All values in the table are calculated results: the volume per atom, bulk modulus and Young's modulus of 8 crystals of four elements, obtained with PBE in VASP.

| crystal | structure | volume per atom (Å³) | bulk modulus (GPa) | Young's modulus (GPa) |
|---|---|---|---|---|
| NaLiTa2O6 | P4/mmm | 12.52 | 196 | 270.54 |
| Zr4Co4Bi3Sb | P-43m | 19.78 | 124 | 168.82 |
| HfSiN2O | P2_1 | 15.85 | 94 | 111.44 |
| MgZn2HgO4 | P3m1 | 13.63 | 108 | 80.23 |
| LiTi4CuS8 | F-43m | 18.29 | 79 | 76.72 |
| Ba2CaPbO | P4/mmm | 30.82 | 38 | 61.02 |
| BaNaGaF6 | P312 | 16.82 | 48 | 53.91 |
| Cs2CdCl2F2 | I4/mmm | 30.59 | 20 | 20.51 |

Ba2CaPbO comes out with the largest volume per atom in the table, 30.82 Å³, while NaLiTa2O6 has the smallest, 12.52 Å³. When we compare the bulk modulus with the volume per atom, we see that a higher bulk modulus usually comes with a smaller volume per atom. One case that goes against this is Zr4Co4Bi3Sb compared with HfSiN2O. With a bulk modulus of 124 GPa against 94 GPa, Zr4Co4Bi3Sb has the higher bulk modulus, but its volume per atom of 19.78 Å³ is larger than the 15.85 Å³ of HfSiN2O.